Table of distance to the site's neighbours and change in volume per atom for point defects in crystals that contain oxygen

For 15 point defects in crystals that contain oxygen, the distance to the site's neighbours and change in volume per atom were calculated with LDA in CP2K 2026.2 and collected in the table below.

```
crystal,crystal structure,defect,mean distance to neighbours (Å),change in volume (%)
CaGe2O5,P-1,5% Se,2.32,4.906
TiO2,P4_2/mnm,"Al-doped, +1.2% biaxial strain in the (001) plane, cell of 24 atoms",1.93,-0.497
ZnO,zinc blende,6.25% Pb,2.28,3.473
MgZn2O3,P3m1,16.7% N,1.98,0.201
Zr2SiGeO8,P-4m2,"Al-doped, cell of 24 atoms",1.72,-5.143
ZnSnO3,R3c,"Al-doped, cell of 40 atoms",1.95,-2.076
Sc2O3,R-3c,25% Sn,2.24,4.862
Y4AsClO4,P2/m,12.5% N,2.21,1.171
CdGeO3,R-3,12.5% Sb,2.36,2.920
Al2Ga2SnO8,C2/m,6.25% Cl,2.45,7.237
PbO2,rutile,6.25% C,2.20,2.151
Mg6ZnCdO8,P2/m,6.25% F,2.24,2.757
Mg2ZnO3,P3m1,25% Al,1.90,0.498
BiIO,P4/nmm,"Cd-doped, cell of 24 atoms",2.34,0.198
AlGaIn2O6,P-6m2,5.56% F,2.07,2.223
```

The largest distance to the site's neighbours was calculated for Al2Ga2SnO8 with 6.25% Cl, at 2.45 Å, and the smallest distance to the site's neighbours for Al-doped Zr2SiGeO8, at 1.72 Å. The crystals with the larger distance to the site's neighbours generally also had the larger change in volume per atom. The tendency did not hold for Cd-doped BiIO and AlGaIn2O6 with 5.56% F. With a larger distance to the site's neighbours (2.34 Å against 2.07 Å), Cd-doped BiIO nevertheless had the smaller change in volume per atom of the two (0.198 % against 2.223 %).